## Computed maximum atomic spin moment, mean nearest-neighbour distance and degree of spin polarisation near the Fermi level of selected crystals of space group P3m1 that contain sulfur

In the table, calculated values of the maximum atomic spin moment, mean nearest-neighbour distance and degree of spin polarisation near the Fermi level are given for 6 crystals of space group P3m1 that contain sulfur. The calculations were performed with VASP 6.6.1 at the PBEsol level.

\begin{tabular}{lrrr}
\hline
crystal & max. spin moment of an atom (μB) & mean nearest-neighbour distance (Å) & degree of spin polarisation (\%) \\
\hline
Mn3HgTe3S & 4.4 & 2.59 & 39.72 \\
MnCrSeS & 3.7 & 2.48 & 46.46 \\
Cr2SeS & 3.6 & 2.38 & 94.44 \\
MnMoSeS & 2.0 & 2.36 & 9.07 \\
ZnCoSO & 2.4 & 2.04 & 84.56 \\
Co2SO & 1.6 & 1.95 & 3.95 \\
\hline
\end{tabular}

A tendency is observed for the mean nearest-neighbour distance to be larger where the maximum atomic spin moment is larger. ZnCoSO goes against this: its maximum atomic spin moment is larger than that of MnMoSeS (2.4 μB against 2.0 μB), yet its mean nearest-neighbour distance is smaller (2.04 Å against 2.36 Å). Among the crystals listed, the mean nearest-neighbour distance is largest for Mn3HgTe3S, at 2.59 Å, and smallest for Co2SO, at 1.95 Å.